**Results for point defects in crystals that contain sulfur: defect formation energy, maximum shift of a host atom and outward shift of the neighbours**

Calculations with PBE+D3(BJ) in GPAW gave the defect formation energy, maximum shift of a host atom and outward shift of the neighbours of 17 point defects in crystals that contain sulfur, which are listed in the table.

| crystal | crystal structure | defect | defect formation energy (eV) | max. shift of a host atom (Å) | mean outward shift of neighbours (Å) |
|---|---|---|---|---|---|
| Ga4Se3S | P3m1 | Ga vacancy (site 4 of 4), cell of 31 atoms | 2.5 | 0.926 | -0.5 |
| Hf3SnS8 | P-3m1 | Hf vacancy (site 2 of 2), cell of 35 atoms | 9.4 | 0.124 | -0.1 |
| TaMoTeS3 | P3m1 | Te vacancy, cell of 23 atoms | 2.3 | 0.067 | -0.1 |
| GeS2 | P4_2/nmc | Ge-on-S antisite, cell of 24 atoms | 2.6 | 0.427 | -0.1 |
| TaNbTe2S2 | P-6m2 | Nb vacancy, cell of 23 atoms | 2.0 | 0.093 | 0.0 |
| Mo4SeS7 | Pm | Mo vacancy (site 1 of 4), cell of 23 atoms | 6.1 | 0.498 | 0.0 |
| HfSeS | P3m1 | Se-on-S antisite, cell of 27 atoms | 0.6 | 0.023 | 0.0 |
| ReMo3S8 | Pmm2 | S-on-Mo antisite (site 3 of 3), cell of 24 atoms | 5.7 | 0.056 | 0.0 |
| NbWS4 | P-6m2 | Nb vacancy, cell of 23 atoms | 5.8 | 0.060 | 0.0 |
| VMoS4 | P-6m2 | S-on-Mo antisite, cell of 24 atoms | 5.8 | 0.054 | 0.0 |
| Mo4Te2Se3S3 | Pm | Te-on-Se antisite (site 3 of 3), cell of 24 atoms | 0.6 | 0.058 | 0.0 |
| TiSnSeS3 | P3m1 | Se-on-Ti antisite, cell of 24 atoms | 4.4 | 0.175 | 0.0 |
| WMoSe3S | P3m1 | S-on-Mo antisite, cell of 24 atoms | 5.6 | 0.130 | 0.1 |
| TiMoS4 | P-6m2 | S vacancy (next to 3 Ti), cell of 23 atoms | 1.8 | 0.576 | 0.2 |
| Ga2SeS | P3m1 | Ga-on-Se antisite (site 4 of 4), cell of 48 atoms | 3.1 | 0.663 | 0.3 |
| ZrHfS4 | P-3m1 | S vacancy (site 3 of 4), cell of 35 atoms | 3.6 | 0.330 | 0.3 |
| ZrSeS | P3m1 | S vacancy, cell of 26 atoms | 3.6 | 0.325 | 0.3 |

No clear relation between the maximum shift of a host atom and the defect formation energy appeared in this table. The mean defect formation energy was 1.6 eV for the 3 crystals that contain tellurium and 4.3 eV for all other entries.